**Calculated band gaps for crystals that contain nitrogen**

Calculated with DD-RSH-CAM in VASP 6.6.1, the band gaps of 11 crystals that contain nitrogen are collected in the table below. Before these calculations, all structures had been relaxed with PBEsol. No calculation enters the mean atomic mass, which the formula alone fixes.

| crystal | band gap (eV) | mean atomic mass (u) |
|---|---|---|
| YScIn2N4 (R3m) | 2.354 | 52.4 |
| ScGaIn2N4 (R3m) | 2.378 | 50.0 |
| ScAlIn2N4 (R3m) | 2.869 | 44.7 |
| TiZnN2 (I-42d) | 3.083 | 35.3 |
| TiCdN2 (I-42d) | 3.102 | 47.1 |
| MgTiN2 (I-42d) | 3.810 | 25.0 |
| CaTiN2 (I-42d) | 4.228 | 29.0 |
| ZrSi5N8 (I-4) | 5.209 | 24.6 |
| Si5SnN8 (I-4) | 5.365 | 26.5 |
| HfSi5N8 (I-4) | 5.377 | 30.8 |
| Si5GeN8 (I-4) | 6.052 | 23.2 |

The largest band gap in the table belongs to Si5GeN8, at 6.052 eV, and the smallest to YScIn2N4, at 2.354 eV. Crystals with a larger band gap mostly have a lower mean atomic mass.

Compare HfSi5N8 with MgTiN2: the band gap is 5.377 eV against 3.810 eV, while the mean atomic mass is 30.8 u against 25.0 u, so HfSi5N8 has the higher mean atomic mass despite the larger band gap. Averaged over the 4 crystals that contain silicon, the band gap is 5.501 eV, against 3.118 eV for the rest. TiZnN2 and TiCdN2 have nearly the same band gap, 3.083 eV and 3.102 eV, but clearly different mean atomic masses: 35.3 u and 47.1 u.